# Computed minimum direct gap, ionisation energy and electron affinity for films with (10-10) faces

Calculated minimum direct gap, ionisation energy and electron affinity for 8 films with (10-10) faces follow. Method: PBE, program: VASP 6.6.1. Before this step, each structure was relaxed with PBEsol.

| crystal | crystal structure | film | minimum direct gap (eV) | ionisation energy (eV) | electron affinity (eV) |
|---|---|---|---|---|---|
| ScGaN2(10-10) | R-3m | 5.4 Å | 0.893 | 3.5 | 2.6 |
| Ge3Sn(10-10) | P-3m1 | 10.8 Å, H-capped | 0.299 | 4.3 | 4.0 |
| SiGe(10-10) | wurtzite | 13.6 Å, H-capped | 0.709 | 4.3 | 3.6 |
| PtTe2(10-10) | CdI2 type | 3.5 Å | 1.253 | 4.6 | 4.2 |
| CdTe(10-10) | P3_121 | 17.0 Å | 0.720 | 4.8 | 4.1 |
| Ge(10-10) | P6_3/mmc | 3.5 Å, H-capped | 1.447 | 4.8 | 3.3 |
| GaAs(10-10) | wurtzite | 10.4 Å | 0.982 | 4.9 | 3.9 |
| ZnSe(10-10) | – | 10 Å, Se at the surface | 1.768 | 5.6 | 3.8 |

The largest minimum direct gap in the table belongs to ZnSe(10-10) (1.768 eV), the smallest to Ge3Sn(10-10) (0.299 eV). As a rule, the ionisation energy is higher in crystals whose minimum direct gap is larger. The tendency does not hold for ScGaN2(10-10) and Ge3Sn(10-10). Despite a larger minimum direct gap (0.893 eV against 0.299 eV), ScGaN2(10-10) has a lower ionisation energy, 3.5 eV against 4.3 eV.